We calculate the density of states near the Fermi level, distance to the site's neighbours and change in volume per atom of 6 zinc-doped crystals that contain carbon. We use HSE06 and run the calculations in the unnamed plane-wave code. The table below shows the results.

```
crystal   crystal structure                      defect  DOS within 0.4 eV of the Fermi level (states/eV per atom)  mean distance to neighbours (Å)  change in volume (%)
Ti10Ga6C              P-31m  Zn-doped, cell of 51 atoms                                                      0.604                           2.8340                   0.0
Ti3AlC                Pm-3m  Zn-doped, cell of 40 atoms                                                      0.437                           2.9306                  -0.1
Nb2GaC             P6_3/mmc  Zn-doped, cell of 32 atoms                                                      0.321                           2.9824                   0.1
Zr5Ga2C3               R-3m  Zn-doped, cell of 30 atoms                                                      0.272                           3.1760                   0.3
Ti5Al2C3               R-3m  Zn-doped, cell of 40 atoms                                                      0.269                           2.9692                   0.1
TaC               rock salt  Zn-doped, cell of 54 atoms                                                      0.230                           2.2502                  -0.1
```

Zn-doped TaC shows the smallest distance to the site's neighbours, 2.2502 Å. Zn-doped Zr5Ga2C3 shows the largest, 3.1760 Å. The distance to the site's neighbours and the change in volume per atom tend to rise together. A larger distance to the site's neighbours usually goes with a larger change in volume per atom. Zn-doped Ti10Ga6C has a distance to the site's neighbours of 2.8340 Å and a change in volume per atom of 0.0 %. Zn-doped Ti3AlC has a larger distance to the site's neighbours, 2.9306 Å. Its change in volume per atom, -0.1 %, is nonetheless smaller. This pair goes against the trend. Group the crystals. Those that contain gallium (3 of them) average 2.9975 Å in distance to the site's neighbours. The remaining ones average 2.7167 Å.